Using r2SCAN in VASP, we obtained the change in volume per atom and distance to the site's neighbours of 9 point defects in crystals that contain zirconium. The table shows them.

| crystal | crystal structure | defect | change in volume (%) | mean distance to neighbours (Å) |
|---|---|---|---|---|
| ZrHfO4 | Cmmm | Ti-doped, cell of 24 atoms | -2.5 | 2.00 |
| ZrSiGeSnO8 | Pm | 12.5% N | 2.0 | 2.00 |
| Zr3HfO8 | Pmm2 | 12.5% N | 2.2 | 2.14 |
| Zr2HfAlC4 | Pmmm | 25% Nb | -2.6 | 2.24 |
| ZrTa2C3 | Pmmn | 16.7% N | -1.0 | 2.30 |
| Zr3NbN4 | I4/mmm | 12.5% O | 0.1 | 2.32 |
| Zr3HfSi4S4 | I4mm | 12.5% As | 0.5 | 2.70 |
| Sr2ZrTiO6 | I4/m | 25% La | 0.4 | 2.82 |
| ZrAl3 | I4/mmm | 16.7% Zn | -0.6 | 2.90 |

Change in volume per atom and distance to the site's neighbours vary without a clear pattern across the table.